A table of change in volume per atom and distance to the site's neighbours for point defects in crystals that contain silicon

Here we look at 12 point defects in crystals that contain silicon. For each one, the table gives the change in volume per atom and distance to the site's neighbours, calculated with CHGNet 0.3.0 using the chgnet package.

```
crystal     crystal structure                                              defect  change in volume (%)  mean distance to neighbours (Å)
ZrHfSi2O8               I-4m2                                              25% Sb                 7.564                             2.01
Co3RuSi4                   R3                          Pt-doped, cell of 32 atoms                 2.260                             2.68
Hf3TiSi2C6               P31m                           B-doped, cell of 36 atoms                 1.823                             2.07
Si7Ge3                    R3m                          Mg-doped, cell of 30 atoms                 1.565                             2.62
Ti3TaSi3Ge               Pmm2   8.33% Zr, −1.2% biaxial strain in the (001) plane                 0.969                             2.89
Si4SnC5                  P3m1                                            8.33% Ga                 0.608                             2.01
SiGe2Sn                  P3m1                                            11.1% In                -0.078                             2.68
NbSi2BiO8               I-4m2                           B-doped, cell of 36 atoms                -0.577                             1.72
ZnRu2Si                P4/mmm                                            6.25% Fe                -0.636                             2.67
ZrSi                     Pnma  6.25% Nb, −0.75% biaxial strain in the (010) plane                -0.881                             2.72
Si4Ge5Sn                   Cm                           B-doped, cell of 30 atoms                -3.223                             2.10
Cd4SiSnO8               F-43m                                              25% Al                -6.513                             2.06
```

Of all the crystals in the table, ZrHfSi2O8 with 25% Sb has the largest change in volume per atom, at 7.564 %, and Cd4SiSnO8 with 25% Al has the smallest change in volume per atom, at -6.513 %. It is natural to ask whether the change in volume per atom and the distance to the site's neighbours are linked. For the crystals in this table, there is no clear sign that they are. On average, the change in volume per atom is -2.301 % for the 4 crystals that contain tin and 1.511 % for all the others.